Calculated mean nearest-neighbour distance and density of states near the Fermi level for crystals of the CsCl type

Below you will find 13 crystals of the CsCl type, each with its mean nearest-neighbour distance and density of states near the Fermi level as calculated in Quantum ESPRESSO with revPBE.

| crystal | mean nearest-neighbour distance (Å) | DOS within 0.2 eV of the Fermi level (states/eV per atom) |
|---|---|---|
| TiRh | 2.707 | 1.50 |
| GaRu | 2.634 | 0.95 |
| NbRu | 2.760 | 1.63 |
| YMg | 3.322 | 1.27 |
| ZrRu | 2.842 | 0.30 |
| AlRu | 2.611 | 0.84 |
| WSi | 2.654 | 1.12 |
| TaRu | 2.759 | 1.58 |
| GaNi | 2.544 | 0.46 |
| TiRu | 2.680 | 0.27 |
| BeNi | 2.278 | 0.51 |
| LiMg | 3.006 | 0.42 |
| CoSi | 2.421 | 0.84 |

Of the crystals in the table, NbRu has the highest density of states near the Fermi level (1.63 states/eV per atom) and TiRu the lowest density of states near the Fermi level (0.27 states/eV per atom). Knowing the mean nearest-neighbour distance of a crystal here tells you little about its density of states near the Fermi level. Although TiRh and TiRu hardly differ in mean nearest-neighbour distance (2.707 Å, 2.680 Å), they differ clearly in density of states near the Fermi level (1.50 states/eV per atom, 0.27 states/eV per atom).